## Calculated values of gap between filled and empty levels, change in volume per atom and distance to the site's neighbours for a set of selenium-doped crystals that contain oxygen

The table below lists the gap between filled and empty levels, change in volume per atom and distance to the site's neighbours of 9 selenium-doped crystals that contain oxygen, all calculated with r2SCAN in the unnamed plane-wave code.

```
crystal,crystal structure,defect,gap between filled and empty levels (eV),change in volume (%),mean distance to neighbours (Å)
WO3,P4/nmm,"Se-doped, cell of 32 atoms",1.716,-4.80,1.7448
HfNb3O6,R-3,"Se-doped, cell of 40 atoms",1.115,2.45,2.5467
MgO,rock salt,"Se-doped, cell of 54 atoms",1.333,2.74,2.2908
GaAgO2,Pna2_1,"Se-doped, cell of 32 atoms",0.234,3.66,2.3730
ZnMoO4,P2/c,"Se-doped, cell of 48 atoms",1.324,4.12,2.4331
Ba2In2O5,Ima2,"Se-doped, cell of 36 atoms",1.218,4.43,2.5175
ZnGaNO,Pca2_1,"Se-doped, cell of 32 atoms",0.000,5.67,2.3729
SiO2,P3_221,"Se-doped, cell of 27 atoms",4.748,7.84,2.2402
Mg2SiO4,spinel,"Se-doped, cell of 28 atoms",2.924,8.14,2.1261
```

Looking at distance to the site's neighbours and gap between filled and empty levels side by side, most crystals with a larger distance to the site's neighbours show a smaller gap between filled and empty levels. One exception is Se-doped Ba2In2O5. Its distance to the site's neighbours is larger than that of Se-doped ZnGaNO (2.5175 Å against 2.3729 Å), yet its gap between filled and empty levels is larger (1.218 eV against 0.000 eV). The largest gap between filled and empty levels in this set belongs to Se-doped SiO2 (4.748 eV). The smallest belongs to Se-doped ZnGaNO (0.000 eV).